## Crystals of space group C2 that contain lead: formation energy and band gap

Calculated formation energy and band gap of 8 crystals of space group C2 that contain lead are given below. Method: PBEsol. Program: VASP.

```json
[
  {"crystal": "Rb2GePbO4", "formation energy (eV/atom)": -1.5283, "band gap (eV)": 2.63},
  {"crystal": "Cd2Pb2Sb3P", "formation energy (eV/atom)": 0.1274, "band gap (eV)": 0.00},
  {"crystal": "Si9Pb", "formation energy (eV/atom)": 0.2797, "band gap (eV)": 0.00},
  {"crystal": "Nb2Pb3O8", "formation energy (eV/atom)": -2.0187, "band gap (eV)": 2.91},
  {"crystal": "FePdSn3Pb", "formation energy (eV/atom)": -0.1244, "band gap (eV)": 0.00},
  {"crystal": "Ta2Pb3O8", "formation energy (eV/atom)": -2.0601, "band gap (eV)": 2.89},
  {"crystal": "V2Pb3O8", "formation energy (eV/atom)": -1.9594, "band gap (eV)": 2.71},
  {"crystal": "Zn4Ge2SnPbAs8", "formation energy (eV/atom)": -0.0858, "band gap (eV)": 0.00}
]
```

With only one element changing down its group, the band gap does not move monotonically (V2Pb3O8 2.71 eV, Nb2Pb3O8 2.91 eV, Ta2Pb3O8 2.89 eV). The table shows a tendency toward a lower formation energy in crystals with a larger band gap. One exception: Nb2Pb3O8, with band gap 2.91 eV, has a formation energy of -2.0187 eV/atom, while Ta2Pb3O8, with band gap 2.89 eV, has -2.0601 eV/atom. So Nb2Pb3O8 has the larger band gap but its formation energy is higher. Of the crystals listed, 4 contain oxygen. Their mean band gap is 2.79 eV, against 0.00 eV for the others.